Using r2SCAN as implemented in VASP, we obtain the distance to the site's neighbours, change in volume per atom and density of states near the Fermi level of 12 point defects in crystals that contain carbon, shown in the table.

| crystal | crystal structure | defect | mean distance to neighbours (Å) | change in volume (%) | DOS within 0.4 eV of the Fermi level (states/eV per atom) |
|---|---|---|---|---|---|
| HfNbAlC | P-3m1 | 25% Sc | 2.28 | 0.68 | 0.371 |
| YNiC2 | Amm2 | Pd-doped, cell of 32 atoms | 2.08 | 1.75 | 0.287 |
| HfTiCN | Pm | 12.5% Cl | 2.48 | 2.95 | 0.316 |
| HfTi2CN2 | P3m1 | W-doped, cell of 24 atoms | 2.21 | -1.38 | 0.359 |
| Si2GeC | P-4m2 | 25% Al | 2.06 | 1.58 | 0.127 |
| HfNbCN | R3m | 25% O | 2.39 | 1.07 | 0.249 |
| ZrHf3C2N2 | I4/mmm | S-doped, cell of 32 atoms | 2.47 | 2.88 | 0.213 |
| Ti3WC4 | R-3m | 8.33% V | 2.13 | -0.71 | 0.299 |
| CrW2MoC4 | Pmm2 | 12.5% Re | 2.18 | -0.36 | 0.202 |
| TiC | rock salt | Mo-doped, cell of 32 atoms | 2.16 | -0.09 | 0.205 |
| Hf4CN | Cmmm | Ta-doped, cell of 24 atoms | 2.20 | -0.98 | 0.406 |
| HfC | I4/mmm | 25% N, +1% biaxial strain in the (001) plane | 2.32 | -0.85 | 0.157 |

We find no clear connection between the distance to the site's neighbours and the density of states near the Fermi level of these crystals. The density of states near the Fermi level ranges from 0.127 states/eV per atom for Si2GeC with 25% Al to 0.406 states/eV per atom for Ta-doped Hf4CN.